The following table contains calculated band gap and effective electron mass for 8 crystals that contain selenium. The calculations used PBE+D3(BJ) as implemented in CP2K 2026.2.

```
crystal        structure  band gap (eV)  electron mass (mₑ)
Zn6Cd2Te2SeS5       Cmm2          0.898               0.116
Sr2SeO              R-3m          1.878               0.428
Al5GaTl6Se9S3       P31m          0.472               0.096
Ga2SeS            P6_3mc          1.160               0.155
Ga8Se7S               Cm          0.802               0.117
In3TeSeS              Cm          0.357               0.099
Cd6TeSe2S3            Cm          0.473               0.078
GaInSeS             P3m1          0.536               0.118
```

The effective electron mass ranges from 0.078 mₑ for Cd6TeSe2S3 to 0.428 mₑ for Sr2SeO. In general, the band gap is larger where the effective electron mass is larger. Although In3TeSeS has a larger effective electron mass than Cd6TeSe2S3 (0.099 mₑ and 0.078 mₑ), its band gap of 0.357 eV is smaller than the 0.473 eV of Cd6TeSe2S3. Another exception concerns GaInSeS and Zn6Cd2Te2SeS5. The effective electron mass of GaInSeS, 0.118 mₑ, is larger than that of Zn6Cd2Te2SeS5, 0.116 mₑ, yet the band gap of GaInSeS, 0.536 eV, is smaller than that of Zn6Cd2Te2SeS5, 0.898 eV. Some of the crystals considered exist only on paper, and calculations of this type do not show whether all of them can be produced.